### Crystals of space group P6_3/mmc that contain oxygen: minimum direct gaps

I calculated the minimum direct gaps of 9 crystals of space group P6_3/mmc that contain oxygen with G0W0@PBE, using VASP, and the values are collected in the table below. All structures had been relaxed with PBEsol first, and I used them as they were. The mean atomic mass I list is simply worked out from the formula of each crystal.

| crystal | mean atomic mass (u) | minimum direct gap (eV) |
|---|---|---|
| InAgO2 | 63.67 | 2.218 |
| ScAuO2 | 68.48 | 2.890 |
| CsInO2 | 69.93 | 3.349 |
| AlAgO2 | 41.71 | 3.666 |
| YCuO2 | 46.11 | 3.745 |
| SrO | 51.81 | 4.017 |
| YAgO2 | 57.19 | 4.289 |
| AlInO3 | 37.96 | 4.432 |
| LiYO2 | 31.96 | 4.987 |

- I see a general trend: a larger minimum direct gap usually comes with a lower mean atomic mass.
- An exception I noticed is YAgO2: its minimum direct gap of 4.289 eV is above the 3.666 eV of AlAgO2, but its mean atomic mass, 57.19 u, is higher than the 41.71 u I get for AlAgO2.
- I averaged the minimum direct gap separately: 4.340 eV for the 3 crystals that contain yttrium, and 3.429 eV for the rest.